This table collects calculated formation energy, degree of spin polarisation near the Fermi level and volume per atom for 6 crystals of three elements. The method throughout is PBE+D3(BJ), and the program is the unnamed code.

```
crystal    structure  formation energy (eV/atom)  degree of spin polarisation (%)  volume per atom (Å³)
InCuBr4         P3m1                     -0.6057                             33.3                 25.90
VSn2S6         P-3m1                     -0.6112                             85.8                 20.62
Cr2MoS6         C2/m                     -0.7321                             31.7                 16.15
ScVI6          P-31m                     -1.1537                             99.9                 35.60
ScVBr6         P-31m                     -1.4780                            100.0                 29.16
Ti2Br3Cl3         R3                     -1.5677                            100.0                 24.69
```

Although the degree of spin polarisation near the Fermi level of ScVI6 (99.9 %) is close to that of Ti2Br3Cl3 (100.0 %), their formation energies are well apart, at -1.1537 eV/atom and -1.5677 eV/atom. Broadly, the formation energy moves against the degree of spin polarisation near the Fermi level: a higher degree of spin polarisation near the Fermi level mostly goes with a lower formation energy. One exception is InCuBr4. Its degree of spin polarisation near the Fermi level is higher than that of Cr2MoS6 (33.3 % against 31.7 %), yet its formation energy is higher (-0.6057 eV/atom against -0.7321 eV/atom).